Calculated values of minimum direct gaps are reported here for 7 crystals of space group P2_1/c. They were obtained with VASP at the HSE06 level. The mean atomic mass is fixed by the chemical formula and is therefore not a result of the calculations. The calculations say nothing about whether all of these crystals can be made. Some of them have so far been described only on paper.

```
crystal,minimum direct gap (eV),mean atomic mass (u)
AgPbAsS3,2.1,81.03
LaAs2,1.2,96.25
ZrO2,5.4,41.07
La2ScInO6,5.3,53.36
TaNO,3.4,70.32
ScTaPb2O6,3.7,73.63
HfO2,5.7,70.16
```

The minimum direct gap ranges from 1.2 eV for LaAs2 to 5.7 eV for HfO2. On the whole, the mean atomic mass tends to be lower where the minimum direct gap is larger. The trend does not hold for ScTaPb2O6 and TaNO. The minimum direct gap is larger for ScTaPb2O6 (3.7 eV) than for TaNO (3.4 eV), but the mean atomic mass of ScTaPb2O6, 73.63 u, is higher than the 70.32 u of TaNO.